The table lists the Poisson's ratio and transverse speed of sound of 15 crystals that contain manganese. All values were calculated with SevenNet-0 in SevenNet.

| crystal | structure | Poisson's ratio | transverse speed of sound (km/s) |
|---|---|---|---|
| MnFeB2 | Amm2 | 0.3300 | 3.62 |
| MnFe2CoB2 | Cm | 0.2925 | 3.44 |
| MnAl2Ru | P4/mmm | 0.2690 | 2.97 |
| Ti2MnSnO6 | R3 | 0.3479 | 2.86 |
| Mn2SiGe | P2_1 | 0.3189 | 2.72 |
| MnCoAs2P2 | P2/m | 0.3763 | 2.69 |
| Mn3ZnF8 | P2/m | 0.3535 | 2.60 |
| MnZnCo2F8 | Pm | 0.3603 | 2.46 |
| MgMnSe2 | Fd-3m | 0.3090 | 2.40 |
| MnFe2NiPt2 | P4/mmm | 0.3960 | 2.20 |
| HfTi3Mn4 | Fmmm | 0.4055 | 2.10 |
| Zr2NbMn8Al | P3m1 | 0.4192 | 1.96 |
| MnPd3 | Cu3Au type | 0.3228 | 1.90 |
| MnFe7Pt8 | Cmmm | 0.3620 | 1.79 |
| MnW3 | Fm-3m | 0.4333 | 1.54 |

In most cases, where the Poisson's ratio is higher, the transverse speed of sound is lower. The trend fails for MnCoAs2P2 against MnPd3. Poisson's ratio: 0.3763 and 0.3228. Transverse speed of sound: 2.69 km/s and 1.90 km/s. The transverse speed of sound of MnCoAs2P2 is higher despite the higher Poisson's ratio. Ti2MnSnO6 and MgMnSe2 are another exception. Ti2MnSnO6 has the higher Poisson's ratio, 0.3479 against 0.3090. Yet its transverse speed of sound is higher, 2.86 km/s against 2.40 km/s. Top of the range in Poisson's ratio: MnW3, 0.4333. Bottom: MnAl2Ru, 0.2690.